**Crystals that contain scandium: Fermi velocity and density of states near the Fermi level**

For 9 crystals that contain scandium, the Fermi velocity and density of states near the Fermi level were calculated with AM05, using Elk. The results are given in the following table. Before these calculations, the structures were relaxed with PBEsol. The column for the mean atomic mass was determined by the formula of each compound, not by the calculations.

```
crystal   structure  mean Fermi velocity (×10⁵ m/s)  mean atomic mass (u)  DOS within 0.2 eV of the Fermi level (states/eV per atom)
ScSb      rock salt                            6.91                  83.4                                                      0.186
ScInPd2     Heusler                            6.42                  93.2                                                      0.497
ScAlPd2     Heusler                            6.32                  71.2                                                      0.477
ScGaPd2     Heusler                            6.25                  81.9                                                      0.486
ScTe      rock salt                            5.76                  86.3                                                      0.725
ScAu2        I4/mmm                            5.73                 146.3                                                      0.354
ScRu      CsCl type                            5.25                  73.0                                                      0.910
ScTe      NiAs type                            3.12                  86.3                                                      0.790
Sc3In    Cu3Au type                            1.82                  62.4                                                      1.779
```

Crystals with a higher density of states near the Fermi level generally had a lower Fermi velocity. A comparison of ScInPd2 and ScAu2 gave a contrary result: ScInPd2 had a higher density of states near the Fermi level (0.497 states/eV per atom, against 0.354 states/eV per atom for ScAu2), but its Fermi velocity was higher (6.42 ×10⁵ m/s, against 5.73 ×10⁵ m/s). The series ScAlPd2 6.32 ×10⁵ m/s, ScGaPd2 6.25 ×10⁵ m/s, ScInPd2 6.42 ×10⁵ m/s gave a Fermi velocity that did not vary monotonically down the group.